Lattice parameter b, volume per atom, lattice parameter c and density for a set of crystals of space group Fmm2 that contain phosphorus

The lattice parameter b, volume per atom, lattice parameter c and density given here for 6 crystals of space group Fmm2 that contain phosphorus were calculated, with r2SCAN+rVV10 as the method and VASP as the code.

\begin{tabular}{lrrrr}
\hline
crystal & b (Å) & volume per atom (Å³) & c (Å) & density (g/cm³) \\
\hline
NbTl3P2Cl2 & 11.50 & 29.1 & 7.7070 & 5.975 \\
NbIn3P2Cl2 & 11.22 & 24.5 & 6.2252 & 4.835 \\
NbAg3P2Cl2 & 11.05 & 20.8 & 6.7192 & 5.479 \\
InB2P3 & 10.61 & 19.2 & 6.0790 & 3.314 \\
BP & 7.52 & 16.7 & 5.5347 & 2.083 \\
AlP2N3 & 7.98 & 10.8 & 6.3795 & 3.342 \\
\hline
\end{tabular}

As a rule, the volume per atom tends to be larger where the lattice parameter b is larger. Against the tendency, the volume per atom of AlP2N3 is smaller than that of BP (10.8 Å³ against 16.7 Å³), even though AlP2N3 has the larger lattice parameter b (7.98 Å against 7.52 Å). Of all entries, NbTl3P2Cl2 has the largest lattice parameter b (11.50 Å), while BP has the smallest (7.52 Å).